Results for hydrogen interstitials: maximum shift of a host atom and defect formation energy

This report covers 16 hydrogen interstitials. For each of them I calculated the maximum shift of a host atom and defect formation energy with MACE-MPA-0 in MACE, and the table gives the values.

```
crystal     crystal structure                                                                     defect  max. shift of a host atom (Å)  defect formation energy (eV)
La5Sn3               P6_3/mcm                                           H interstitial, cell of 33 atoms                            0.0                          -0.9
Ir3SnO8                  P2/m                                           H interstitial, cell of 25 atoms                            0.3                          -0.2
Nb2Cr2CN               P2_1/m                                           H interstitial, cell of 25 atoms                            0.1                          -0.1
Sr4SnO6                  R-3c                                           H interstitial, cell of 45 atoms                            0.2                          -0.1
BaSrBiCl               P4/mmm                                           H interstitial, cell of 33 atoms                            0.5                           0.0
SrPt2             cubic Laves                                           H interstitial, cell of 25 atoms                            0.1                           0.2
ScIn2Cu3O6               C2/m                                           H interstitial, cell of 37 atoms                            0.3                           0.4
Fe2S3                    R-3c                                           H interstitial, cell of 31 atoms                            0.1                           0.6
KMgP                     Cmme  H interstitial, −4.5% biaxial strain in the (110) plane, cell of 25 atoms                            0.1                           0.7
CrCuS2                    R3m                                           H interstitial, cell of 29 atoms                            0.5                           0.7
Al4GaInN6                  Cm                                           H interstitial, cell of 37 atoms                            0.2                           0.9
Al3Sb2As                P-4m2                                           H interstitial, cell of 25 atoms                            0.6                           1.1
Si5Ge                    P2/m                                           H interstitial, cell of 25 atoms                            0.4                           1.1
MnB2                   P6/mmm                                           H interstitial, cell of 25 atoms                            0.1                           1.4
MgZnO2                   R-3m                                           H interstitial, cell of 29 atoms                            0.3                           1.6
MgO                 rock salt                                           H interstitial, cell of 55 atoms                            0.1                           3.5
```

Among these results, the H interstitial in La5Sn3 has the lowest defect formation energy (-0.9 eV) and the H interstitial in MgO the highest defect formation energy (3.5 eV). I looked for a trend between maximum shift of a host atom and defect formation energy but found none that is clear in these data. The mean defect formation energy differs between the two groups, at 1.9 eV for the 3 crystals that contain magnesium and 0.4 eV for all others. The defect energies are for atoms exchanged with the pure elements, and all defects are neutral.